### Computed maximum zone-centre phonon frequency without LO shift and effective electron mass for crystals that contain lead

Below are 13 crystals that contain lead with their maximum zone-centre phonon frequency without LO shift and effective electron mass. The values come from calculations with PBEsol, run in VASP 6.6.1.

| crystal | structure | max. phonon at Γ, no LO shift (cm⁻¹) | electron mass (mₑ) |
|---|---|---|---|
| TaPbSbO6 | F-43m | 916.4 | 0.4 |
| HfAl2PbO6 | P4/mmm | 857.2 | 0.5 |
| LuNbPb2O6 | Fm-3m | 843.3 | 0.3 |
| NbAlPb2O6 | Fm-3m | 805.8 | 0.6 |
| ZrGePb2O6 | Amm2 | 738.1 | 0.6 |
| Sr2PbO4 | Pbam | 513.4 | 0.4 |
| Ba2PbO4 | Pbam | 494.2 | 0.4 |
| PbSbS2Br | C2/m | 288.0 | 0.3 |
| Cs2Pb2Br3Cl3 | P-4m2 | 213.1 | 0.2 |
| HgPbSeS | P3m1 | 198.9 | 0.2 |
| HgPbSeS | R3m | 196.7 | 0.2 |
| Cd2PbTe3 | P3m1 | 148.1 | 0.2 |
| HgPbTe2 | P3m1 | 134.3 | 0.1 |

Most pairs of crystals follow one pattern. The one with the higher maximum zone-centre phonon frequency without LO shift also has the larger effective electron mass. Compare TaPbSbO6 and ZrGePb2O6. The maximum zone-centre phonon frequency without LO shift is higher for TaPbSbO6 (916.4 cm⁻¹) than for ZrGePb2O6 (738.1 cm⁻¹). The effective electron mass is smaller for TaPbSbO6 (0.4 mₑ) than for ZrGePb2O6 (0.6 mₑ). The maximum zone-centre phonon frequency without LO shift ranges from 134.3 cm⁻¹ for HgPbTe2 to 916.4 cm⁻¹ for TaPbSbO6. The 7 crystals that contain oxygen have a mean maximum zone-centre phonon frequency without LO shift of 738.3 cm⁻¹. The rest average 196.5 cm⁻¹.